This table holds the net spin moment per atom and degree of spin polarisation near the Fermi level that I calculated for 7 crystals of space group P4/mmm that contain nickel. The calculations were done with PW91 in SIESTA. I took the crystal structures from a previous relaxation with PBEsol.

| crystal | net moment per atom (μB) | degree of spin polarisation (%) |
|---|---|---|
| FeCoNi6 | 1.1 | 75.8 |
| FeNi | 1.6 | 42.6 |
| CoNi6Pt | 0.7 | 73.5 |
| MnCoNi6 | 1.1 | 64.9 |
| Fe2Co5Ni | 1.7 | 66.9 |
| Mn2CoNi | 2.2 | 45.0 |
| CoNi6Pd | 0.7 | 75.9 |

Sorting by degree of spin polarisation near the Fermi level shows a tendency: the crystals with a higher degree of spin polarisation near the Fermi level mostly have a smaller net spin moment per atom. An exception is FeCoNi6: its degree of spin polarisation near the Fermi level (75.8 %) is higher than that of CoNi6Pt (73.5 %), yet its net spin moment per atom (1.1 μB) is larger than that of CoNi6Pt (0.7 μB). The largest value of degree of spin polarisation near the Fermi level in this set, 75.9 %, is that of CoNi6Pd. The smallest, 42.6 %, is that of FeNi.